## Defect formation energy and density of states near the Fermi level of point defects in crystals that contain molybdenum

The table below lists the defect formation energy and density of states near the Fermi level of 12 point defects in crystals that contain molybdenum, calculated with PBEsol in CP2K.

| crystal | crystal structure | defect | defect formation energy (eV) | DOS within 0.4 eV of the Fermi level (states/eV per atom) |
|---|---|---|---|---|
| MoN | P6_3mc | Mo vacancy (site 1 of 2), cell of 31 atoms | 1.239 | 0.425 |
| W2MoSi6 | Fmmm | Si vacancy (next to 3 Mo, 5 Si and 2 W), cell of 26 atoms | 3.084 | 0.338 |
| Ta3WMo3 | R3m | Ta vacancy (site 1 of 3), cell of 27 atoms | 4.536 | 0.661 |
| NbMoN2 | P-6m2 | Mo-on-Nb antisite, cell of 36 atoms | 1.356 | 0.425 |
| WMoN2 | P-6m2 | W-on-Mo antisite, cell of 32 atoms | 0.366 | 0.515 |
| WMoSi4 | Cmmm | Si vacancy (next to 3 Mo, 5 Si and 2 W), cell of 35 atoms | 3.120 | 0.299 |
| HfMoN2 | P-6m2 | N vacancy (next to 3 Hf and 2 Mo), cell of 31 atoms | 2.157 | 0.405 |
| MoP | WC type | Mo interstitial, cell of 37 atoms | 9.434 | 0.414 |
| Al10WMo | P312 | Al vacancy (site 5 of 5), cell of 35 atoms | 1.844 | 0.281 |
| ZrMoN2 | P-6m2 | Mo vacancy, −0.5% biaxial strain in the (0001) plane, cell of 35 atoms | 0.747 | 0.457 |
| TiPd2MoSi4 | P4/mmm | H interstitial, cell of 33 atoms | 0.649 | 0.461 |
| TiAl2Mo3C2 | P3m1 | Ti vacancy, cell of 31 atoms | 4.585 | 0.496 |

Sorting the crystals by defect formation energy did not bring the density of states near the Fermi level into any clear order. Of the crystals in the table, the Mo interstitial in MoP had the highest defect formation energy (9.434 eV) and the W-on-Mo antisite in WMoN2 the lowest defect formation energy (0.366 eV). All defects were treated as neutral. Their energies refer to atoms exchanged with the pure elements.